## Calculated Fermi velocity and density of states near the Fermi level of crystals of two elements

None of the numbers below were measured. The Fermi velocity and density of states near the Fermi level of these 9 crystals of two elements were calculated with LAK in VASP 6.6.1. The crystal structures were relaxed beforehand with LDA, a different method from the one used for these values. Mean atomic masses need no calculations of this kind, since the formula fixes them.

| crystal | structure | mean atomic mass (u) | mean Fermi velocity (×10⁵ m/s) | DOS within 0.2 eV of the Fermi level (states/eV per atom) |
|---|---|---|---|---|
| Mg2Ni | antifluorite | 35.8 | 8.018 | 0.366 |
| ZnCu | R-3m | 64.5 | 11.966 | 0.257 |
| NiSe | NiAs type | 68.8 | 4.269 | 0.585 |
| MoAs | I4_1md | 85.4 | 3.967 | 0.595 |
| GeSn | P2/c | 95.7 | 11.528 | 0.372 |
| MnIr | P4/mmm | 123.6 | 5.389 | 0.706 |
| WAs | I4_1md | 129.4 | 4.638 | 0.539 |
| ZnAu | R-3m | 131.2 | 11.437 | 0.291 |
| Au3Sn | P-6m2 | 177.4 | 12.170 | 0.296 |

No crystal in the table exceeds the Fermi velocity of Au3Sn, at 12.170 ×10⁵ m/s, and none falls below that of MoAs, at 3.967 ×10⁵ m/s. Here Fermi velocity and density of states near the Fermi level pull in opposite directions. Where the Fermi velocity is higher, the density of states near the Fermi level is usually lower. MnIr and NiSe go against this trend. MnIr has the higher Fermi velocity (5.389 ×10⁵ m/s against 4.269 ×10⁵ m/s), yet its density of states near the Fermi level is higher, at 0.706 states/eV per atom against 0.585 states/eV per atom.